## Table of volume per atom and band gap for crystals that contain sulfur

Here we compare 13 crystals that contain sulfur. For each one the table gives the volume per atom and band gap. The values come from PBEsol calculations in the unnamed plane-wave code.

| crystal | structure | volume per atom (Å³) | band gap (eV) |
|---|---|---|---|
| Zn5Se2S3 | C2 | 20.40 | 1.70 |
| ZrTiS4 | P-4m2 | 18.80 | 0.18 |
| ZnPbSeS | R3m | 27.65 | 0.76 |
| ZrS | P4/nmm | 17.29 | 0.00 |
| CsErS4 | P4/nbm | 24.28 | 0.00 |
| ZnHgS2 | P3m1 | 22.12 | 0.25 |
| Ca6SeS5 | P-62m | 23.16 | 2.31 |
| Sc2Ni3S2 | R-3m | 14.52 | 0.00 |
| Zn3Hg2SeS4 | R3m | 22.18 | 0.29 |
| Hg4Se3S | P3m1 | 27.96 | 0.00 |
| Cd4SO3 | Pm-3m | 14.64 | 0.00 |
| AlGaCu2S4 | I-4 | 18.16 | 1.23 |
| Hg6Te3Se2S | P3m1 | 31.04 | 0.00 |

Compare the volume per atom with the band gap. No clear trend links them in this set.